# Table of electron affinity, ionisation energy and minimum direct gap for films with (100) faces that contain sulfur

This table holds the electron affinity, ionisation energy and minimum direct gap of 7 films with (100) faces that contain sulfur. The numbers come from HSE06@PBE calculations run in GPAW. Structure relaxation was a separate step. It used another method, r2SCAN.

```
crystal,crystal structure,film,electron affinity (eV),ionisation energy (eV),minimum direct gap (eV)
Zn2CdSeS2(100),I-4m2,7.9 Å,3.720,6.533,2.8
Zn3TeSeS(100),Imm2,8.1 Å,3.435,5.865,2.4
InTlS2(100),I4/mcm,7.7 Å,4.608,6.602,2.0
Cd6TeS5(100),C2,18.9 Å,4.344,6.242,1.9
Pb2SeS(100),P4/nmm,8.5 Å,3.228,4.927,1.7
CdBiS2Br(100),C2/m,19.9 Å,3.943,5.627,1.7
SrAgSF(100),P4/nmm,6.1 Å,2.774,4.399,1.6
```

- SrAgSF(100) has the smallest minimum direct gap of all entries. Zn2CdSeS2(100) has the largest minimum direct gap.
- Compare the ionisation energy and minimum direct gap columns. Mostly, where the ionisation energy is higher, the minimum direct gap is larger too.
- The trend is not strict. For InTlS2(100) the ionisation energy is 6.602 eV, for Zn2CdSeS2(100) it is 6.533 eV. So InTlS2(100) has the higher ionisation energy. But the minimum direct gap of InTlS2(100) (2.0 eV) is smaller than that of Zn2CdSeS2(100) (2.8 eV).
- Take the 3 crystals that contain selenium. On average, their minimum direct gap is 2.3 eV. The other crystals average 1.8 eV.
- The ionisation energy of Zn2CdSeS2(100) is 6.533 eV. That of InTlS2(100) is 6.602 eV, almost the same. Still, their minimum direct gap values differ clearly: 2.8 eV and 2.0 eV.